**Computed band gaps of crystals of four elements**

For 15 crystals of four elements, the band gaps given here come from rVV10 calculations run in Quantum ESPRESSO 7.5. Before these calculations, all structures had been relaxed with PBE. The mean atomic mass is not a calculated result but follows from the formula.

| crystal | structure | band gap (eV) | mean atomic mass (u) |
|---|---|---|---|
| TiVW2Si4 | Pmm2 | 0.00 | 72.4 |
| Sc2InBN4 | Cmmm | 0.00 | 33.9 |
| KYNb2O6 | P4/mmm | 0.00 | 41.0 |
| Ga4InSb4As | R3m | 0.00 | 95.6 |
| YPbPS | P4/mmm | 0.00 | 89.8 |
| Cd3Pb3B2C2 | P-6m2 | 0.00 | 100.4 |
| ZrTiW2Si4 | Pmm2 | 0.00 | 77.4 |
| Pb4TeSeS2 | P2/m | 0.24 | 137.4 |
| RbKPd3Te4 | Fdd2 | 0.35 | 106.0 |
| AlInTeS | C2 | 0.50 | 75.4 |
| GaInTeS | C2 | 0.60 | 86.1 |
| Na2Bi2SeS3 | Imm2 | 0.77 | 79.9 |
| ZnAl2P2I2 | C2 | 1.06 | 62.2 |
| BaSn2PbO6 | I-42m | 1.11 | 67.8 |
| KYSn2O6 | P4/mmm | 1.18 | 46.1 |

No clear link between mean atomic mass and band gap appears among these crystals.